Table of ionisation energy, electron affinity and minimum direct gap for films with (010) faces

This table gives calculated values of the ionisation energy, electron affinity and minimum direct gap for 10 films with (010) faces, obtained with PBE in VASP. Structural relaxation preceded the calculations and was done with r2SCAN.

```json
[
  {"crystal": "Y2Si2O7(010)", "crystal structure": "P2_1/c", "film": "16.2 Å", "ionisation energy (eV)": 6.4, "electron affinity (eV)": 2.17, "minimum direct gap (eV)": 4.240},
  {"crystal": "Sc4AlGaN6(010)", "crystal structure": "C2/m", "film": "9.2 Å", "ionisation energy (eV)": 3.5, "electron affinity (eV)": 2.39, "minimum direct gap (eV)": 1.080},
  {"crystal": "Si5Sn(010)", "crystal structure": "Imm2", "film": "5.9 Å, H-capped", "ionisation energy (eV)": 4.3, "electron affinity (eV)": 3.22, "minimum direct gap (eV)": 1.130},
  {"crystal": "Tl3AsSe2S(010)", "crystal structure": "Cm", "film": "9.6 Å", "ionisation energy (eV)": 4.6, "electron affinity (eV)": 3.29, "minimum direct gap (eV)": 1.436},
  {"crystal": "NaNO2(010)", "crystal structure": "Imm2", "film": "5.4 Å", "ionisation energy (eV)": 6.4, "electron affinity (eV)": 3.86, "minimum direct gap (eV)": 2.527},
  {"crystal": "Al2GaAs3(010)", "crystal structure": "Imm2", "film": "12.1 Å", "ionisation energy (eV)": 5.1, "electron affinity (eV)": 4.08, "minimum direct gap (eV)": 1.566},
  {"crystal": "AlGaAsP(010)", "crystal structure": "Cm", "film": "11.8 Å", "ionisation energy (eV)": 5.3, "electron affinity (eV)": 4.20, "minimum direct gap (eV)": 1.608},
  {"crystal": "Ta2O5(010)", "crystal structure": "Pmmn", "film": "19.5 Å", "ionisation energy (eV)": 5.6, "electron affinity (eV)": 4.49, "minimum direct gap (eV)": 2.038},
  {"crystal": "Nb2O5(010)", "crystal structure": "Pmmn", "film": "19.3 Å", "ionisation energy (eV)": 5.8, "electron affinity (eV)": 4.55, "minimum direct gap (eV)": 1.847},
  {"crystal": "NbVO5(010)", "crystal structure": "Cm", "film": "9.2 Å", "ionisation energy (eV)": 6.7, "electron affinity (eV)": 4.99, "minimum direct gap (eV)": 1.826}
]
```

No crystal in the table exceeds the minimum direct gap of Y2Si2O7(010), which is 4.240 eV, and none falls below that of Sc4AlGaN6(010), which is 1.080 eV. In most of the table, where the ionisation energy is higher, the minimum direct gap is larger as well. NbVO5(010) and Ta2O5(010) run against this tendency. Although the ionisation energy of NbVO5(010) is higher, 6.7 eV as against 5.6 eV, its minimum direct gap (1.826 eV) is smaller than that of Ta2O5(010) (2.038 eV). Averaged over the 5 crystals that contain oxygen, the minimum direct gap is 2.496 eV, compared with 1.364 eV for the rest.